The values in the table are computed ones: the surface energy and mean nearest-neighbour distance of 10 films that contain strontium, from PET-OMat-S+D3(BJ) runs in UPET.

| crystal | crystal structure | film | surface energy (J/m²) | mean nearest-neighbour distance (Å) |
|---|---|---|---|---|
| K5Sr2As3(100) | I4/mmm | 5.4 Å | 0.4 | 3.2164 |
| SrAgAs(11-20) | P6_3/mmc | 4.4 Å | 1.0 | 2.7733 |
| Sr2HfO4(010) | Pbam | 5.2 Å | 1.4 | 2.1536 |
| SrAlGaSe4(101) | P4/nbm | 4.8 Å | 0.4 | 2.4973 |
| Sr2TiSnO6(100) | I4/m | 8.4 Å | 1.3 | 2.0534 |
| SrSiN2(010) | P2_1/c | 3.6 Å | 1.6 | 1.8571 |
| SrZnO2(001) | Pnma | 16.9 Å | 1.3 | 2.0937 |
| SrSb2O6(11-20) | P-31m | 10.7 Å | 1.4 | 2.0316 |
| Sr3P2(10-10) | P-3m1 | 17.6 Å | 1.2 | 2.9850 |
| BaSrO2(11-20) | R-3m | 7.6 Å | 1.0 | 2.4199 |

In the mean nearest-neighbour distance column the two ends are K5Sr2As3(100) and SrSiN2(010): K5Sr2As3(100) has the largest mean nearest-neighbour distance with 3.2164 Å, and SrSiN2(010) the smallest mean nearest-neighbour distance with 1.8571 Å. If you compare two crystals from the table, the one with the higher surface energy usually has the smaller mean nearest-neighbour distance. The tendency does not hold for Sr2HfO4(010) and Sr2TiSnO6(100). The surface energy of Sr2HfO4(010) is higher, 1.4 J/m² compared with 1.3 J/m², but its mean nearest-neighbour distance, 2.1536 Å, is larger than that of Sr2TiSnO6(100), 2.0534 Å.